Calculated maximum zone-centre phonon frequency without LO shift, minimum optical phonon frequency, volume per atom and density of crystals that contain scandium

In this example we computed the maximum zone-centre phonon frequency without LO shift, minimum optical phonon frequency, volume per atom and density of 16 crystals that contain scandium. Every calculation used PET-OMat-S and was run in UPET 0.3.1.

```
crystal      structure  max. phonon at Γ, no LO shift (cm⁻¹)  min. optical phonon at Γ (cm⁻¹)  volume per atom (Å³)  density (g/cm³)
ScInPt2        Heusler                                   204                               53                 17.98           12.698
MgSc2Tl        Heusler                                   238                              125                 22.87            5.784
ScZr2Al        Heusler                                   241                              121                 21.07            5.013
ScGaGeSe4        I-4m2                                   244                              −62                 23.27            5.130
Sc3Al3Ga2Ru      P-62m                                   352                              137                 17.84            4.719
Sc2Ni2Br3N3      P-6m2                                   425                             −193                 16.70            4.862
Y2ScInN4          P4mm                                   590                              −30                 13.60            6.008
Sc4InN5           Immm                                   609                              116                 11.83            5.120
LaScAl2N4         R-3m                                   618                               43                 11.41            5.344
ScAuO2            R-3m                                   633                              101                 14.19            8.012
YScAlN3           C2/m                                   646                              132                 11.65            4.821
ScAl2InN4        P-42m                                   647                              175                 12.84            4.361
Sc5GaN6          P-6m2                                   656                              123                 13.28            3.946
YSc2Al3N6           C2                                   687                              −52                 10.65            4.466
ScNbPb2O6       P4/mmm                                   715                             −202                 13.89            7.749
Sc2InBN4          P3m1                                  1196                             −306                 13.06            4.317
```

As a rule, a larger volume per atom went along with a lower maximum zone-centre phonon frequency without LO shift in this table. The rule was a tendency, and it had exceptions. The trend breaks for ScNbPb2O6 and LaScAl2N4. Although the volume per atom of ScNbPb2O6 is larger (13.89 Å³, compared with 11.41 Å³ for LaScAl2N4), the maximum zone-centre phonon frequency without LO shift of ScNbPb2O6 is higher (715 cm⁻¹, compared with 618 cm⁻¹). A second case that broke the pattern involved ScGaGeSe4 and ScInPt2. For ScGaGeSe4 we obtained a volume per atom of 23.27 Å³ and a maximum zone-centre phonon frequency without LO shift of 244 cm⁻¹, and for ScInPt2 a volume per atom of 17.98 Å³ and a maximum zone-centre phonon frequency without LO shift of 204 cm⁻¹. So ScGaGeSe4 had the larger volume per atom, but its maximum zone-centre phonon frequency without LO shift was higher. Averaged over the 9 crystals that contain nitrogen, the maximum zone-centre phonon frequency without LO shift was 675 cm⁻¹. Averaged over the others, it was 375 cm⁻¹.

We listed imaginary frequencies as negative numbers in this table. Wherever one appeared, the structure was not stable in the form we had computed. These results did not show whether each of the crystals can be made in practice, and some of them exist only on paper.